# Maximum zone-centre phonon frequency without LO shift and mean nearest-neighbour distance in crystals that contain strontium

Calculations with HISS, performed in the unnamed plane-wave code, provide the maximum zone-centre phonon frequency without LO shift and mean nearest-neighbour distance of 9 crystals that contain strontium, which are shown in the table. Calculations of this kind do not show whether all of these crystals can be made, and some of them exist only on paper.

```
crystal             max. phonon at Γ, no LO shift (cm⁻¹)  mean nearest-neighbour distance (Å)
Sr2NiCuSb2 (P-6m2)                                 205.6                               2.8250
Sr2NiCuAs2 (P-6m2)                                 223.7                               2.6672
BaSr3O4 (Pm-3m)                                    318.4                               2.6235
Sr2NiCuP2 (P-6m2)                                  288.0                               2.5887
SrCuSeF (P4/nmm)                                   304.7                               2.4994
BaSrPb2O6 (Imm2)                                   705.5                               2.2200
BaSrZr2O6 (Imm2)                                   829.0                               2.1932
BaSrHf2O6 (Imm2)                                   844.9                               2.1875
Sr2SiO4 (I4/mmm)                                   652.0                               2.0157
```

- As a rule, though not without exceptions, the crystals whose maximum zone-centre phonon frequency without LO shift is higher are those whose mean nearest-neighbour distance is smaller.
- Not every pair follows this rule. With 829.0 cm⁻¹ against 652.0 cm⁻¹, BaSrZr2O6 has a higher maximum zone-centre phonon frequency without LO shift than Sr2SiO4, but its mean nearest-neighbour distance is larger: 2.1932 Å compared with 2.0157 Å.
- The values of maximum zone-centre phonon frequency without LO shift span the interval between Sr2NiCuSb2, at 205.6 cm⁻¹, and BaSrHf2O6, at 844.9 cm⁻¹.